Calculated elastic constant C13, density of states near the Fermi level and elastic constant C44 for crystals that contain antimony

For 8 crystals that contain antimony, we calculated the elastic constant C13, density of states near the Fermi level and elastic constant C44 with r2SCAN, using the unnamed plane-wave code. The results are collected in the following table.

| crystal | C13 (GPa) | DOS within 0.2 eV of the Fermi level (states/eV per atom) | C44 (GPa) |
|---|---|---|---|
| MgSn2Sb2 (R-3m) | 27.12 | 0.245 | 24 |
| GaIn2SbAs2 (P3m1) | 29.26 | 0.056 | 26 |
| AlIn2Sb3 (P-3m1) | 50.64 | 0.558 | 31 |
| In2SbAs (P-4m2) | 38.41 | 0.397 | 32 |
| LaPtSb (P-6m2) | 48.42 | 0.370 | 35 |
| In2SbP (R-3m) | 45.80 | 0.449 | 35 |
| NiSb (NiAs type) | 80.87 | 0.464 | 68 |
| Mo2SbP (P-6m2) | 148.23 | 0.553 | 148 |

- The highest density of states near the Fermi level in the table belongs to AlIn2Sb3, with 0.558 states/eV per atom, and the lowest to GaIn2SbAs2, with 0.056 states/eV per atom.
- On the whole, a higher elastic constant C13 tends to come with a higher density of states near the Fermi level.
- An exception: GaIn2SbAs2 has an elastic constant C13 of 29.26 GPa and MgSn2Sb2 one of 27.12 GPa, so the elastic constant C13 of GaIn2SbAs2 is higher. Even so, the density of states near the Fermi level of GaIn2SbAs2 (0.056 states/eV per atom) is lower than that of MgSn2Sb2 (0.245 states/eV per atom).